### Surface energy and net spin moment per atom across films that contain scandium

The table lists the surface energy and net spin moment per atom of 6 films that contain scandium. All values were calculated with PBE in VASP.

| crystal | crystal structure | film | surface energy (J/m²) | net moment per atom (μB) |
|---|---|---|---|---|
| ScMnAu4(010) | C2/m | 5.4 Å | 1.3 | 0.786 |
| La2ScFeO6(11-20) | P-6m2 | 7.6 Å | 0.5 | 0.399 |
| GdScO3(100) | Pnma | 11.5 Å | 1.1 | 1.400 |
| ScTaCo2(110) | P4/mmm | 10.9 Å | 1.7 | 0.175 |
| ScHfCo2(110) | Heusler | 6.7 Å | 1.8 | 0.001 |
| ScTaFeCo(110) | P4mm | 4.3 Å | 1.8 | 0.196 |

The net spin moment per atom mostly goes down as the surface energy goes up. ScMnAu4(010) and La2ScFeO6(11-20) are an exception. ScMnAu4(010) has a higher surface energy than La2ScFeO6(11-20) (1.3 J/m² and 0.5 J/m²), but a larger net spin moment per atom (0.786 μB and 0.399 μB). The range of net spin moment per atom runs from 0.001 μB for ScHfCo2(110) up to 1.400 μB for GdScO3(100). The mean net spin moment per atom is 0.124 μB among the 3 crystals that contain cobalt and 0.862 μB among the others.